# Table of net spin moment per atom and band gap on the k-point mesh for crystals that contain manganese

Using VASP with r2SCAN, we calculated the net spin moment per atom and band gap on the k-point mesh of 9 crystals that contain manganese. Here are the numbers. Before these calculations, all structures were relaxed with PBE+U. Gaps under 0.1 eV are given as zero. Unlike the other columns, the mean atomic mass is simply worked out from the formula.

```
crystal,structure,net moment per atom (μB),mean atomic mass (u),gap on the k-point mesh (eV)
MnAg4AuO5,Cmcm,0.0,69,0.30
SrMnTlO4,P2_12_12_1,0.3,59,1.50
Rb2MnAgF6,Fm-3m,0.4,45,0.00
Rb2MnSn2O6,C222_1,0.5,51,0.76
V2Mn9CrO16,C2/m,0.5,32,0.12
Sc2MnNiO6,P2_1/c,0.5,30,1.69
Ba2MnCr2O8,C2/m,0.5,43,0.00
Sr2VMnO5,Ima2,0.7,40,0.00
Mn7BiO12,Cm,1.4,39,0.00
```

The largest net spin moment per atom in the table belongs to Mn7BiO12 (1.4 μB), and the smallest to MnAg4AuO5 (0.0 μB). As a rule of thumb for this table, the higher the mean atomic mass, the smaller the net spin moment per atom, although the trend is not strict. One exception is Sr2VMnO5 compared with Sc2MnNiO6: Sr2VMnO5 has the higher mean atomic mass of the two (40 u against 30 u), yet its net spin moment per atom is larger (0.7 μB against 0.5 μB).